For 9 point defects in crystals that contain iodine, the substitution energy and maximum gap near the Fermi level were computed at the PBE level in VASP 6.6.1 and are listed here.

```
crystal      crystal structure                             defect  substitution energy (eV)  max. gap near the Fermi level (eV)
CuI                zinc blende         Te-doped, cell of 32 atoms                       0.5                               1.083
BiSeI                     Pnma         Sb-doped, cell of 24 atoms                       0.3                               1.504
PbIF                         –  Bi-doped, sheet, cell of 24 atoms                       1.6                               0.925
CdI2                         –  Tl-doped, sheet, cell of 36 atoms                       0.9                               1.735
CsRb3ICl3                Pm-3m         Se-doped, cell of 32 atoms                       2.4                               3.617
RbI                  CsCl type          S-doped, cell of 32 atoms                       2.8                               2.924
LiI                  NiAs type         Se-doped, cell of 48 atoms                       2.0                               4.088
Cs2SnI6                  Fm-3m         Ge-doped, cell of 36 atoms                       1.2                               2.186
Cs3La3Si2I4                 Cc         Ca-doped, cell of 24 atoms                       0.3                               0.564
```

The largest maximum gap near the Fermi level in the table was found for Se-doped LiI, at 4.088 eV. The smallest maximum gap near the Fermi level was that of Ca-doped Cs3La3Si2I4, at 0.564 eV. There was a general trend in the table for the substitution energy to be higher when the maximum gap near the Fermi level was larger. The trend did not hold for Sb-doped BiSeI and Bi-doped PbIF: Sb-doped BiSeI had the larger maximum gap near the Fermi level (1.504 eV, against 0.925 eV for Bi-doped PbIF), but its substitution energy, 0.3 eV, was lower than that of Bi-doped PbIF, 1.6 eV. We considered neutral defects only, with energies given for exchange of atoms with the pure elements.